Crystals that contain germanium: minimum optical phonon frequency and formation energy

Let's start with the table. It has 10 crystals that contain germanium, and the minimum optical phonon frequency and formation energy for each come from calculations with rev-vdW-DF2 in VASP 6.6.1.

| crystal | structure | min. optical phonon at Γ (cm⁻¹) | formation energy (eV/atom) |
|---|---|---|---|
| Re3Ge | Pm-3n | -66.62 | 0.514 |
| GeSiC2 | R3m | 167.47 | 0.280 |
| In2Ge2O5 | P-3m1 | -186.46 | -1.216 |
| MgGeO3 | P4mm | -68.35 | -2.051 |
| PtGeO2 | P4mm | -67.80 | -0.554 |
| Al2Ge2O5 | P-3m1 | -158.08 | -1.955 |
| Ge7Pb | Amm2 | 24.56 | 0.117 |
| GeBi2Sb2Te7 | P-3m1 | 12.00 | -0.164 |
| TiGe3 | I4/mmm | 43.84 | -0.108 |
| Ge2TeSe | P2_1/m | 20.28 | -0.151 |

A crystal with a higher formation energy here usually also has a higher minimum optical phonon frequency, though it isn't a strict rule. If you compare Re3Ge with TiGe3, it goes against the trend. Re3Ge has the higher formation energy (0.514 eV/atom against -0.108 eV/atom), and still its minimum optical phonon frequency (-66.62 cm⁻¹) is lower than that of TiGe3 (43.84 cm⁻¹).

The 4 crystals that contain oxygen have a mean minimum optical phonon frequency of -120.17 cm⁻¹, and the rest have one of 33.59 cm⁻¹. The minimum optical phonon frequency spans from -186.46 cm⁻¹ for In2Ge2O5 up to 167.47 cm⁻¹ for GeSiC2.

The table lists imaginary phonon frequencies as negative numbers. So wherever a negative value shows up, the structure is not stable in this form.